This table contains 7 point defects in crystals that contain iron and their outward shift of the neighbours, gap between filled and empty levels and maximum shift of a host atom, each calculated with r2SCAN in the unnamed code.

| crystal | crystal structure | defect | mean outward shift of neighbours (Å) | gap between filled and empty levels (eV) | max. shift of a host atom (Å) |
|---|---|---|---|---|---|
| FeNiSb | R3m | Sb vacancy, cell of 23 atoms | 0.0 | 0.00 | 0.116 |
| Al2Fe | Fddd | Fe vacancy, cell of 47 atoms | 0.0 | 0.00 | 0.117 |
| Nb2FePtSn2 | I-42d | Nb vacancy, cell of 23 atoms | 0.0 | 0.00 | 0.161 |
| Sr2FeO3 | Immm | Fe vacancy, cell of 29 atoms | 0.3 | 0.63 | 0.289 |
| CaFeSeO | Pnma | Fe vacancy, cell of 31 atoms | 0.3 | 0.28 | 0.364 |
| KFeSe2 | C2/c | Se vacancy, cell of 31 atoms | 0.4 | 1.03 | 0.397 |
| FeSbO4 | I-4m2 | Sb vacancy, cell of 35 atoms | 0.2 | 0.32 | 0.560 |

Crystals with a larger outward shift of the neighbours tend to have a larger gap between filled and empty levels. The tendency does not hold for the Fe vacancy in CaFeSeO and the Sb vacancy in FeSbO4. The outward shift of the neighbours of the Fe vacancy in CaFeSeO is larger, 0.3 Å against 0.2 Å, but its gap between filled and empty levels, 0.28 eV, is smaller than that of the Sb vacancy in FeSbO4, 0.32 eV.